For 8 crystals that contain gallium, the band gap, mean nearest-neighbour distance and density were calculated with r2SCAN+D3(BJ) using the unnamed plane-wave code. The results are given below.

| crystal | band gap (eV) | mean nearest-neighbour distance (Å) | density (g/cm³) |
|---|---|---|---|
| Ga3In5 (Fmmm) | 0.000 | 3.070 | 7.14 |
| Ga3BSb2N2 (Pm) | 0.000 | 2.019 | 6.07 |
| Ga7In (I4/mmm) | 0.000 | 2.868 | 6.72 |
| GaIn (Cmmm) | 0.000 | 3.017 | 7.07 |
| GaSe (P6_3mc) | 1.481 | 2.443 | 5.03 |
| Ga8Se5S3 (P3m1) | 1.541 | 2.405 | 4.65 |
| InGaZnO4 (R3m) | 1.797 | 1.976 | 6.45 |
| Li3AlGa2O6 (Cm) | 1.815 | 1.787 | 3.80 |

Averaged over the 4 crystals that contain indium, the band gap is 0.449 eV, against 1.209 eV for the rest. Where the band gap is larger, the mean nearest-neighbour distance is usually smaller. The tendency does not hold for GaSe and Ga3BSb2N2. Although GaSe has the larger band gap, 1.481 eV compared with 0.000 eV, its mean nearest-neighbour distance of 2.443 Å is larger than the 2.019 Å of Ga3BSb2N2.